Calculated effective hole mass and band gap for crystals that contain magnesium

The effective hole mass and band gap shown for these 10 crystals that contain magnesium come from PBE calculations run in CP2K. Structural relaxation preceded these calculations and used PBEsol. The mean atomic mass is derived from the formula alone.

| crystal | structure | hole mass (mₑ) | band gap (eV) | mean atomic mass (u) |
|---|---|---|---|---|
| SrMgHfPbO6 | Pmm2 | 2.0 | 1.5 | 59.36 |
| Mg2Zn3S5 | R3m | 0.5 | 2.3 | 40.51 |
| MgSc2Se4 | spinel | 0.4 | 1.0 | 61.44 |
| Mg4ZnCdAs4 | Pm | 0.4 | 0.5 | 57.47 |
| MgZn4Cd3O8 | P3m1 | 0.3 | 0.5 | 46.94 |
| MgZn3Te4 | Pm | 0.2 | 1.3 | 91.36 |
| Mg2CrWO8 | Amm2 | 2.5 | 2.6 | 34.37 |
| Mg5TeSe4 | I-4m2 | 0.7 | 1.9 | 56.50 |
| Mg2ZnCdW4O16 | C2 | 2.3 | 3.1 | 50.74 |
| Mg4CdS5 | I-4m2 | 0.8 | 2.7 | 36.99 |

Where the effective hole mass is larger, the band gap is usually larger as well. Compared with MgZn3Te4, Mg4ZnCdAs4 has the larger effective hole mass (0.4 mₑ against 0.2 mₑ) and still the smaller band gap (0.5 eV against 1.3 eV). SrMgHfPbO6 and Mg2Zn3S5 form a further exception: SrMgHfPbO6 has the larger effective hole mass (2.0 mₑ against 0.5 mₑ), yet its band gap is smaller than that of Mg2Zn3S5 (1.5 eV against 2.3 eV). Calculations of this kind do not show whether all of these crystals can be made, and some exist only on paper.